# Distance to the site's neighbours and change in volume per atom of selected point defects in crystals that contain selenium

The distance to the site's neighbours and change in volume per atom of 10 point defects in crystals that contain selenium were calculated with PBE+D3(BJ), using GPAW 26.7.0, and are collected in the table.

| crystal | crystal structure | defect | mean distance to neighbours (Å) | change in volume (%) |
|---|---|---|---|---|
| MoSeS | P3m1 | 25% Sb | 2.719 | 5.585 |
| Ga4Te2SeS | P3m1 | 25% Hg | 2.540 | 3.227 |
| PtSeS | P-3m1 | Br-doped, cell of 24 atoms | 2.633 | 2.759 |
| Ge5Se3S7 | P3m1 | 14.3% Cl | 2.650 | 1.958 |
| VMoSeS3 | P3m1 | Ga-doped, cell of 24 atoms | 2.515 | 1.774 |
| GaIn3Se4 | P3m1 | 6.25% Sb, −2% biaxial strain in the (0001) plane | 2.841 | 1.049 |
| Ga8Se5S3 | P3m1 | Fe-doped, cell of 48 atoms | 2.397 | -0.671 |
| WMoSe3S | P3m1 | P-doped, cell of 24 atoms | 2.429 | -1.424 |
| Ga4Se3S | P3m1 | Fe-doped, +2% biaxial strain in the (0001) plane, cell of 32 atoms | 2.382 | -1.438 |
| BiSe | P-3m1 | 16.7% Sb | 2.916 | -1.484 |

Of all the entries, BiSe with 16.7% Sb has the largest distance to the site's neighbours, at 2.916 Å. The smallest is that of Fe-doped Ga4Se3S, at 2.382 Å. No clear link between the change in volume per atom and the distance to the site's neighbours can be seen here.